## Cadmium-doped crystals, calculated density of states near the Fermi level, change in volume per atom and distance to the site's neighbours

The table lists 11 cadmium-doped crystals with their density of states near the Fermi level, change in volume per atom and distance to the site's neighbours, calculated with PBEsol in the unnamed code.

```
crystal,crystal structure,defect,DOS within 0.4 eV of the Fermi level (states/eV per atom),change in volume (%),mean distance to neighbours (Å)
Ti2O3,R-3c,"Cd-doped, cell of 40 atoms",0.53,1.6,2.24
WN,WC type,"Cd-doped, cell of 36 atoms",0.42,1.6,2.33
GaCo,CsCl type,"Cd-doped, cell of 32 atoms",0.59,1.6,2.56
WSi2,I4/mmm,"Cd-doped, cell of 27 atoms",0.24,2.2,2.69
InNi,CsCl type,"Cd-doped, cell of 32 atoms",0.49,-0.2,2.72
InPt7,Fm-3m,"Cd-doped, cell of 64 atoms",1.14,-0.1,2.80
InAs,rock salt,"Cd-doped, cell of 32 atoms",0.55,-0.4,2.83
Ti2ZnPd,P4/mmm,"Cd-doped, −1% biaxial strain in the (001) plane, cell of 32 atoms",1.06,1.0,2.89
Nb2GaC,P6_3/mmc,"Cd-doped, cell of 32 atoms",0.40,1.2,3.00
LiMg7,P-6m2,"Cd-doped, +0.5% biaxial strain in the (0001) plane, cell of 24 atoms",0.38,-0.5,3.14
CaPd5,P6/mmm,"Cd-doped, cell of 36 atoms",0.83,-0.6,3.25
```

The distance to the site's neighbours ranges from 2.24 Å for Cd-doped Ti2O3 to 3.25 Å for Cd-doped CaPd5. Crystals with a larger change in volume per atom mostly have a smaller distance to the site's neighbours. Cd-doped Nb2GaC and Cd-doped InNi run against this. Cd-doped Nb2GaC has the larger change in volume per atom (1.2 % against −0.2 %), but its distance to the site's neighbours, 3.00 Å, is larger than the 2.72 Å of Cd-doped InNi. Cd-doped WSi2 and Cd-doped Ti2O3 likewise depart from the tendency. The change in volume per atom of Cd-doped WSi2 is larger (2.2 % against 1.6 %), but its distance to the site's neighbours, at 2.69 Å, is larger than the 2.24 Å of Cd-doped Ti2O3.